### The minimum optical phonon frequency, effective hole mass, minimum direct gap and formation energy of crystals that contain lanthanum

For a first look at crystals that contain lanthanum, the table shows the minimum optical phonon frequency, effective hole mass, minimum direct gap and formation energy of 10 of them, as calculated with r2SCAN in the unnamed plane-wave code.

```
crystal           min. optical phonon at Γ (cm⁻¹)  hole mass (mₑ)  minimum direct gap (eV)  formation energy (eV/atom)
LaScO3 (P3m1)                               130.1           1.960                      4.2                       −3.60
LaLuO3 (P-6m2)                               80.5           1.811                      2.5                       −3.49
LaYTa2O8 (C2)                               107.9           1.962                      4.8                       −3.53
LaY4N5 (R-3m)                                52.1           0.431                      0.8                       −1.86
La4N3F3 (P2/m)                              −75.8           1.563                      1.5                       −2.62
CsLaZr2O6 (Amm2)                            −32.4           1.408                      3.8                       −3.43
La2O3 (Ia-3)                                 75.6           1.769                      4.0                       −3.68
LaInSe3 (Pnma)                               35.0           0.436                      1.3                       −1.49
CaLa2S4 (I-42d)                              80.9           0.852                      2.6                       −2.51
Ba2LaSbO6 (R-3)                              35.0           7.275                      4.9                       −2.86
```

There is a tendency here: a larger effective hole mass usually goes along with a larger minimum direct gap. The trend is not followed by LaLuO3 and CsLaZr2O6. The effective hole mass of LaLuO3 is larger (1.811 mₑ, against 1.408 mₑ for CsLaZr2O6), while the minimum direct gap of LaLuO3, at 2.5 eV, is smaller than the 3.8 eV of CsLaZr2O6. Of all the crystals in the table, Ba2LaSbO6 has the largest effective hole mass, 7.275 mₑ, and LaY4N5 has the smallest, 0.431 mₑ. A quick word on reading this table: a negative phonon frequency here stands for an imaginary frequency. It tells us that the structure is not stable in this form.